On the maximum shift of a host atom, outward shift of the neighbours and density of states near the Fermi level of niobium vacancies

Listed below are the maximum shift of a host atom, outward shift of the neighbours and density of states near the Fermi level of 7 niobium vacancies, each of them calculated at the PBEsol level with VASP 6.6.1.

| crystal | crystal structure | defect | max. shift of a host atom (Å) | mean outward shift of neighbours (Å) | DOS within 0.4 eV of the Fermi level (states/eV per atom) |
|---|---|---|---|---|---|
| TiNbCo4 | F-43m | Nb vacancy, cell of 23 atoms | 0.4 | -0.05 | 1.4 |
| TiNb3Co8 | P-4m2 | Nb vacancy (next to 12 Co and 4 Nb), cell of 23 atoms | 0.3 | -0.04 | 1.4 |
| HfTiNb2Si4 | R3m | Nb vacancy (site 1 of 2), cell of 31 atoms | 0.3 | -0.25 | 0.5 |
| ZrNb2CN2 | I4/mmm | Nb vacancy, cell of 29 atoms | 0.2 | 0.08 | 0.3 |
| Nb4GaS8 | F-43m | Nb vacancy, cell of 25 atoms | 0.2 | 0.00 | 0.5 |
| Ta2NbN3 | Amm2 | Nb vacancy, cell of 29 atoms | 0.1 | 0.12 | 0.2 |
| ZrNbN2 | P-6m2 | Nb vacancy, cell of 35 atoms | 0.1 | 0.11 | 0.4 |

Taken as a group, the 3 crystals that contain titanium show a mean density of states near the Fermi level of 1.1 states/eV per atom, compared with 0.3 states/eV per atom for the others. The density of states near the Fermi level and the maximum shift of a host atom broadly move together in this set, so that crystals with a higher density of states near the Fermi level mostly show a larger maximum shift of a host atom as well. An exception can be seen in the Nb vacancy in ZrNbN2 compared with the Nb vacancy in ZrNb2CN2, since the Nb vacancy in ZrNbN2 has a higher density of states near the Fermi level (0.4 states/eV per atom as opposed to 0.3 states/eV per atom) but a smaller maximum shift of a host atom (0.1 Å as opposed to 0.2 Å).